### Computed formation energy and minimum direct gap for crystals of space group P3m1

We calculate formation energy and minimum direct gap for 9 crystals of space group P3m1 with AM05, running SIESTA, and list the results below. The column of mean atomic mass comes from the chemical formula alone.

```
crystal,mean atomic mass (u),formation energy (eV/atom),minimum direct gap (eV)
AgSbSe2,96.9,0.0129,0.514
TiHgN2,69.1,-0.5152,1.288
Zn4Se3S,66.3,-0.6156,1.518
CsTlSnF6,63.3,-2.4912,4.774
YScInN3,48.5,-1.3579,2.033
Zn2NCl,45.1,-0.4070,0.219
Al3SbP2,44.1,-0.3140,0.779
YScAlN3,33.8,-1.7453,1.395
Si3CO8,18.7,-2.1227,4.716
```

Among these crystals, CsTlSnF6 shows the largest minimum direct gap (4.774 eV), while Zn2NCl shows the smallest (0.219 eV). The minimum direct gap and the formation energy tend to move in opposite directions: a larger minimum direct gap usually comes with a lower formation energy. Not every pair follows the pattern. For AgSbSe2 and Zn2NCl, the minimum direct gaps are 0.514 eV and 0.219 eV, so AgSbSe2 has the larger minimum direct gap, yet the formation energies are 0.0129 eV/atom and -0.4070 eV/atom, and the formation energy of AgSbSe2 is the higher one.